A table of distance to the site's neighbours and change in volume per atom for point defects in crystals that contain cobalt

What follows is a table of 7 point defects in crystals that contain cobalt together with their distance to the site's neighbours and change in volume per atom. The values are not measured but calculated, using MACE-MPA-0 as implemented in MACE 0.3.16.

```
crystal     crystal structure    defect  mean distance to neighbours (Å)  change in volume (%)
CoNiRu                   P3m1    25% Au                             2.65                 2.831
Al4Co2NiAg               Pmmm  12.5% Au                             2.57                 2.597
YCo2              cubic Laves  6.25% Sr                             3.08                 0.829
Fe3Co5Pt8                Amm2    10% Mn                             2.70                 0.554
MnCo2Ge               Heusler     25% V                             2.47                -0.153
TaCo3              Cu3Au type   12.5% W                             2.55                -0.476
Y2CoAgSb2                 R3m    25% Pt                             2.86                -0.821
```

Among these crystals the change in volume per atom is largest for CoNiRu with 25% Au, at 2.831 %, and smallest for Y2CoAgSb2 with 25% Pt, at -0.821 %. No clear connection between the distance to the site's neighbours and the change in volume per atom can be made out in this table. Al4Co2NiAg with 12.5% Au and TaCo3 with 12.5% W have nearly the same distance to the site's neighbours, 2.57 Å and 2.55 Å, but their changes in volume per atom differ clearly, at 2.597 % and -0.476 %.